Below are 9 crystals that contain oxygen with their minimum direct gaps. The values come from calculations with WC, run in Quantum ESPRESSO 7.5. The structures were not relaxed with the method used here. They were relaxed with PBEsol first. The mean atomic mass needs no calculation. The formula alone fixes it.

| crystal | structure | minimum direct gap (eV) | mean atomic mass (u) |
|---|---|---|---|
| SrHfCO | P3m1 | 1.60 | 73.5 |
| HfSnO4 | P-4m2 | 2.00 | 60.2 |
| SnO2 | P2_13 | 2.22 | 50.2 |
| NaHf2BiO6 | I-42m | 2.39 | 68.5 |
| HfTiO4 | P-42_1m | 2.49 | 48.4 |
| ZrTiO4 | P2/c | 2.85 | 33.8 |
| LaAlO3 | cubic perovskite | 3.52 | 42.8 |
| Hf4Zn3SnO12 | Im-3 | 3.66 | 61.0 |
| Al3InO6 | R3 | 3.73 | 29.2 |

Crystals with a higher mean atomic mass mostly have a smaller minimum direct gap. Not every pair fits. For Hf4Zn3SnO12 the mean atomic mass is 61.0 u, for HfTiO4 it is 48.4 u, so Hf4Zn3SnO12 has the higher mean atomic mass. Its minimum direct gap, 3.66 eV, is still larger than that of HfTiO4, 2.49 eV. HfSnO4 and Hf4Zn3SnO12 nearly match in mean atomic mass, at 60.2 u and 61.0 u. They differ clearly in minimum direct gap, at 2.00 eV and 3.66 eV. The minimum direct gap is largest for Al3InO6 (3.73 eV) and smallest for SrHfCO (1.60 eV).